## Summary of elastic constant C44, elastic constant C12, Young's modulus and elastic constant C33 for crystals that contain cobalt

The table below lists the elastic constant C44, elastic constant C12, Young's modulus and elastic constant C33 of 13 crystals that contain cobalt, calculated at the PET-OMat-S level with UPET.

| crystal | C44 (GPa) | C12 (GPa) | Young's modulus (GPa) | C33 (GPa) |
|---|---|---|---|---|
| CoCu2GeTe4 (I-42m) | 18.19 | 34 | 36.91 | 45 |
| Fe5CoSe6 (P-3m1) | 18.33 | 83 | 51.32 | 111 |
| SrCo2SeC (I4mm) | 49.67 | 28 | 148.48 | 148 |
| MgCdCo2O4 (P3m1) | 21.60 | 90 | 70.18 | 170 |
| SmCoPF (P4/nmm) | 91.21 | 71 | 190.31 | 196 |
| Fe4CoPd5 (P4/mmm) | 96.88 | 35 | 191.27 | 222 |
| CoRuO3 (R3c) | 59.02 | 140 | 151.49 | 228 |
| In2CoNiCu2 (P-6m2) | 9.98 | 152 | 41.35 | 251 |
| MnCoPt2 (P3m1) | 31.53 | 155 | 123.11 | 261 |
| Ti2Ta2Co5Ni (P4mm) | 76.28 | 172 | 173.12 | 273 |
| Co4W (I4/m) | 162.04 | 134 | 280.90 | 292 |
| Co2NiPd2 (R3m) | 61.38 | 136 | 198.17 | 315 |
| Co6Pd (P-3m1) | 71.38 | 125 | 221.24 | 319 |

Of the crystals listed, Co4W has the highest Young's modulus (280.90 GPa) and CoCu2GeTe4 the lowest (36.91 GPa). The data suggest that the elastic constant C44 is generally higher for crystals with a higher Young's modulus.

Compare Co2NiPd2 with SmCoPF: Young's modulus 198.17 GPa against 190.31 GPa, elastic constant C44 61.38 GPa against 91.21 GPa. Here the higher Young's modulus comes with a lower elastic constant C44, contrary to the tendency. Co6Pd and Fe4CoPd5 should be flagged as well. In spite of the higher Young's modulus of Co6Pd (221.24 GPa, compared with 191.27 GPa for Fe4CoPd5), the elastic constant C44 of Co6Pd is lower, at 71.38 GPa against 96.88 GPa. Averaged over the 3 crystals that contain palladium, the Young's modulus is 203.56 GPa. For the others the mean is 126.72 GPa.